For 12 crystals of two elements, the table gives the elastic constant C44, longitudinal speed of sound and transverse speed of sound that UPET yields at the PET-OMAD-S level.

| crystal | C44 (GPa) | longitudinal speed of sound (km/s) | transverse speed of sound (km/s) |
|---|---|---|---|
| SiPb3 (P-4m2) | 15 | 2.5 | 1.184 |
| AgI (zinc blende) | 7 | 2.6 | 0.902 |
| PbTe (rock salt) | 8 | 2.8 | 1.543 |
| PbCl2 (fluorite) | 7 | 3.2 | 1.418 |
| YBi (rock salt) | 20 | 3.5 | 2.012 |
| TaCu (R-3m) | 66 | 4.1 | 1.647 |
| BSb (zinc blende) | 88 | 5.6 | 3.390 |
| WP (WC type) | 188 | 5.7 | 3.153 |
| SiO2 (P3_121) | 53 | 5.8 | 3.936 |
| NiH (rock salt) | 121 | 6.9 | 3.616 |
| FeSi (CsCl type) | 139 | 7.7 | 4.281 |
| SiO2 (rutile) | 236 | 11.4 | 6.935 |

Where the longitudinal speed of sound is higher, the elastic constant C44 is usually higher too. PbCl2 and SiPb3 run against this tendency: PbCl2 has the higher longitudinal speed of sound of the two (3.2 km/s against 2.5 km/s), yet its elastic constant C44, 7 GPa, is lower than that of SiPb3, 15 GPa.

Another exception involves SiO2 (P3_121) and BSb. Although the longitudinal speed of sound of SiO2 (P3_121) is higher (5.8 km/s against 5.6 km/s), the elastic constant C44 of SiO2 (P3_121) is lower than that of BSb (53 GPa against 88 GPa). The mean elastic constant C44 reaches 10 GPa among the 3 crystals that contain lead and 102 GPa among the rest.